Point defects in crystals that contain sodium: calculated maximum atomic spin moment and maximum gap near the Fermi level

What follows is a table of 13 point defects in crystals that contain sodium with their maximum atomic spin moment and maximum gap near the Fermi level. None of the values is measured. All were calculated at the PBE level using CP2K 2026.2. The crystal structures were relaxed beforehand with PBEsol.

```
crystal    crystal structure                                                                defect  max. spin moment of an atom (μB)  max. gap near the Fermi level (eV)
NaCrO2                  C2/m                                      O interstitial, cell of 33 atoms                              2.93                               1.862
NaInS2                  R-3m                                            As-doped, cell of 28 atoms                              0.53                               1.321
Na3AsSe3               P2_13                                             I-doped, cell of 28 atoms                              0.67                               0.691
Na5ReO6                 C2/m                            Na vacancy (site 2 of 3), cell of 35 atoms                              0.34                               2.124
NaScO2                  R-3m  Zn-doped, +4.5% biaxial strain in the (0001) plane, cell of 28 atoms                              0.71                               2.432
NaH                rock salt                                           H vacancy, cell of 31 atoms                              0.18                               1.999
Na3AuS2                 R-3c                                                                25% As                              0.77                               1.651
NaF                rock salt                                            Co-doped, cell of 32 atoms                              2.02                               4.697
NaLiNb2O6                 R3                                                               8.33% N                              0.83                               1.485
Na3BiO4                 Cmmm                      6.25% N, −0.8% biaxial strain in the (001) plane                              0.91                               0.676
Na3VO4                 I-42m   Mo-doped, +2.4% biaxial strain in the (001) plane, cell of 32 atoms                              0.75                               3.286
NaMnO2                   P-1                                          Na vacancy, cell of 23 atoms                              3.77                               0.758
Na2HCl                  R-3m  Se-doped, −0.8% biaxial strain in the (0001) plane, cell of 28 atoms                              0.86                               3.485
```

Of all the crystals listed, Co-doped NaF has the largest maximum gap near the Fermi level (4.697 eV) and Na3BiO4 with 6.25% N the smallest (0.676 eV). Knowing the maximum gap near the Fermi level of a crystal in this table tells us little about its maximum atomic spin moment.